Calculated density and volume per atom for crystals that contain cobalt

This report covers 10 crystals that contain cobalt. Their density and volume per atom were obtained from MACE-MPA-0 calculations carried out with MACE. The mean atomic mass in the table is not a result of the calculations but follows directly from the formula.

| crystal | structure | density (g/cm³) | volume per atom (Å³) | mean atomic mass (u) |
|---|---|---|---|---|
| Zr2VCoH6 | Amm2 | 5.944 | 8.336 | 29.8 |
| CoCuRh4O8 | F-43m | 6.893 | 11.394 | 47.3 |
| Co8SiGe3 | Imm2 | 8.665 | 11.458 | 59.8 |
| Co4Ru | C2/m | 9.627 | 11.619 | 67.4 |
| Fe3Co2Ni2W | Cmm2 | 10.403 | 11.705 | 73.3 |
| V4Co3Ni5Sn4 | P-43m | 8.669 | 13.754 | 71.8 |
| Co2GeSeS2 | P2_1 | 6.242 | 14.791 | 55.6 |
| AlCoGe | P4/nmm | 5.864 | 14.966 | 52.8 |
| LuGa5Co | P4/mmm | 8.167 | 16.919 | 83.2 |
| ZnCoTe2 | R3m | 5.921 | 26.609 | 94.9 |

- ZnCoTe2 has the largest volume per atom in the table, at 26.609 Å³, and Zr2VCoH6 has the smallest volume per atom, at 8.336 Å³.
- If you compare two crystals from the table, the one with the higher mean atomic mass usually also has the larger volume per atom.
- The tendency does not hold for Co4Ru and AlCoGe. The mean atomic mass of Co4Ru is higher, 67.4 u compared with 52.8 u, but its volume per atom, 11.619 Å³, is smaller than that of AlCoGe, 14.966 Å³.